**Point defects in crystals that contain aluminium: computed distance to the site's neighbours and change in volume per atom**

The following table holds the distance to the site's neighbours and change in volume per atom of 19 point defects in crystals that contain aluminium. All values come from calculations with GFN1-xTB in tblite.

| crystal | crystal structure | defect | mean distance to neighbours (Å) | change in volume (%) |
|---|---|---|---|---|
| Al2Ga4As3P3 | Cm | C-doped, cell of 36 atoms | 2.132 | -2.9 |
| Al2Ga2AsP3 | Amm2 | 12.5% Cd | 2.667 | 2.0 |
| AlGa4As5 | R3m | Sn-doped, cell of 40 atoms | 2.699 | 1.1 |
| Al3Ga4As7 | Cm | Be-doped, cell of 28 atoms | 2.326 | -2.1 |
| Al4GaAs5 | R3m | S-doped, cell of 30 atoms | 2.369 | 1.2 |
| AlIn2AsP2 | P3m1 | Se-doped, cell of 24 atoms | 2.551 | 1.3 |
| AlGa3O6 | Cm | 16.7% Sn | 2.204 | 1.7 |
| Al3BAs2P2 | P3m1 | Si-doped, cell of 32 atoms | 2.216 | 2.6 |
| Al2Ga3SbAs4 | R3m | C-doped, cell of 30 atoms | 2.105 | -4.8 |
| AlInP2 | P3m1 | Mg-doped, cell of 32 atoms | 2.522 | 0.6 |
| Al2In3P5 | R3m | Sb-doped, cell of 30 atoms | 2.734 | 0.7 |
| AlGa2AsP2 | P3m1 | Ge-doped, cell of 24 atoms | 2.551 | 1.6 |
| GaAlAs2 | F-43m | 12.5% Sn | 2.706 | 0.4 |
| AlGaAsP | Pmm2 | 12.5% Zn | 2.542 | 0.8 |
| AlGaIn2P4 | P-4m2 | 25% Sn | 2.591 | -0.2 |
| Al2AsP | P3m1 | Sn-doped, cell of 32 atoms | 2.545 | 2.0 |
| Al5GaAs6 | P3m1 | 5% Si | 2.379 | 0.9 |
| Al2GaP3 | Cm | Sn-doped, cell of 24 atoms | 2.663 | -0.1 |
| Al5As2P3 | R3m | Ga-doped, cell of 30 atoms | 2.476 | 0.4 |

We find no clear connection between the change in volume per atom and the distance to the site's neighbours here. Sb-doped Al2In3P5 has the largest distance to the site's neighbours in the table (2.734 Å), and C-doped Al2Ga3SbAs4 has the smallest distance to the site's neighbours (2.105 Å).